My calculations with MACE-MPA-0 in MACE gave the mean nearest-neighbour distance and elastic constant C33 of the 12 crystals of space group P3m1 shown in the table.

```
crystal	mean nearest-neighbour distance (Å)	C33 (GPa)
Zr2Hf2CN3	2.29	507
ZrHfCN	2.30	489
Co7SiGe	2.37	393
AlInBN3	1.79	387
CoPtMo2	2.62	351
MnMoAsP	2.37	290
Co5Ni2Si2Ge2	2.33	281
NbSi3Ge2C2	2.12	225
In3Cu2Au4Pd3	2.62	118
CuGeO2	1.96	108
ScAgSO	2.25	93
MnCdAsI	2.81	64
```

I could not find any clear relation between the mean nearest-neighbour distance and the elastic constant C33 in this table. For the 3 crystals that contain nitrogen, I got a mean elastic constant C33 of 461 GPa, compared with 214 GPa for all other crystals in the table. The mean nearest-neighbour distance is almost equal for Zr2Hf2CN3 (2.29 Å) and ScAgSO (2.25 Å). Their elastic constant C33, however, differs clearly: 507 GPa for Zr2Hf2CN3 and 93 GPa for ScAgSO.